## Crystals of three elements: mean nearest-neighbour distance and estimated Vickers hardness

The numbers below are calculated, not measured: mean nearest-neighbour distance and estimated Vickers hardness for 17 crystals of three elements, obtained with CHGNet 0.3.0 in the chgnet package.

<table>
<tr><th>crystal</th><th>structure</th><th>mean nearest-neighbour distance (Å)</th><th>estimated Vickers hardness (GPa)</th></tr>
<tr><td>GaInAs2</td><td>P3m1</td><td>2.54</td><td>0.37</td></tr>
<tr><td>InAlSb2</td><td>P3m1</td><td>2.75</td><td>0.38</td></tr>
<tr><td>Ga3InAs4</td><td>P-43m</td><td>2.53</td><td>0.44</td></tr>
<tr><td>GaAlSb2</td><td>P-4m2</td><td>2.68</td><td>0.85</td></tr>
<tr><td>Ga4Sb3As</td><td>P-43m</td><td>2.59</td><td>1.00</td></tr>
<tr><td>Ga4As3P</td><td>P-43m</td><td>2.42</td><td>1.32</td></tr>
<tr><td>GaAlAs2</td><td>P-4m2</td><td>2.48</td><td>1.56</td></tr>
<tr><td>Al3InP4</td><td>P-43m</td><td>2.41</td><td>2.08</td></tr>
<tr><td>Ga2BAs3</td><td>P3m1</td><td>2.28</td><td>2.35</td></tr>
<tr><td>GaAlP2</td><td>P-4m2</td><td>2.38</td><td>2.68</td></tr>
<tr><td>AlIn3N4</td><td>R3m</td><td>2.07</td><td>3.39</td></tr>
<tr><td>GaIn3N4</td><td>R3m</td><td>2.10</td><td>4.10</td></tr>
<tr><td>SiGe3C4</td><td>P-43m</td><td>1.94</td><td>5.37</td></tr>
<tr><td>GaInN2</td><td>P3m1</td><td>2.01</td><td>6.14</td></tr>
<tr><td>GaInN2</td><td>Pmn2_1</td><td>2.01</td><td>6.50</td></tr>
<tr><td>Si3GeC4</td><td>P-43m</td><td>1.91</td><td>7.45</td></tr>
<tr><td>InAlN2</td><td>Pmn2_1</td><td>1.97</td><td>7.84</td></tr>
</table>

The estimated Vickers hardness ranges from 0.37 GPa for GaInAs2 up to 7.84 GPa for InAlN2. Looking down the columns, crystals with a larger mean nearest-neighbour distance usually show a lower estimated Vickers hardness. GaAlSb2 and GaInAs2 go against the trend. The mean nearest-neighbour distance is larger for GaAlSb2 (2.68 Å versus 2.54 Å), but the estimated Vickers hardness of GaAlSb2 (0.85 GPa) is higher than that of GaInAs2 (0.37 GPa). Ga4Sb3As and Ga3InAs4 are also an exception. The mean nearest-neighbour distance of Ga4Sb3As (2.59 Å) is larger than that of Ga3InAs4 (2.53 Å), and still the estimated Vickers hardness of Ga4Sb3As (1.00 GPa) is higher than the 0.44 GPa of Ga3InAs4. The series GaAlP2 2.68 GPa, GaAlAs2 1.56 GPa, GaAlSb2 0.85 GPa swaps a single element for the next one down its group, and the estimated Vickers hardness decreases every time.